Take 13 crystals that contain tellurium. Their elastic constant C11 and elastic constant C12 were worked out with Stillinger-Weber in LAMMPS 22 Jul 2025, and that is what the table shows.

| crystal | structure | C11 (GPa) | C12 (GPa) |
|---|---|---|---|
| ZnCd3Te4 | P-43m | 66.86 | 35 |
| CdHg2Te2S | P3m1 | 75.98 | 37 |
| Cd3Te2S | P3m1 | 81.07 | 32 |
| ZnCdTe2 | P3m1 | 83.26 | 37 |
| Zn2CdTe3 | P3m1 | 84.87 | 38 |
| Zn2Hg2Te2SeS | P3m1 | 85.56 | 44 |
| Cd3TeSeS | P3m1 | 85.94 | 31 |
| Zn6Te5S | P-4m2 | 98.93 | 42 |
| Zn2Cd3TeS4 | I-4m2 | 125.09 | 42 |
| Zn5Te2Se3 | R3m | 139.98 | 64 |
| Zn4Te2SeS | P3m1 | 152.84 | 75 |
| Zn5CdTeS5 | P3m1 | 166.89 | 86 |
| Zn4TeS3 | P3m1 | 188.40 | 97 |

Of all the crystals here, the elastic constant C11 is highest for Zn4TeS3 (188.40 GPa) and lowest for ZnCd3Te4 (66.86 GPa). The elastic constant C11 and the elastic constant C12 go the same way on the whole, in that the higher the one, the higher the other, as a rule rather than without fail. An exception is Cd3TeSeS: its elastic constant C11 is higher than that of CdHg2Te2S (85.94 GPa against 75.98 GPa), yet its elastic constant C12 is lower (31 GPa against 37 GPa).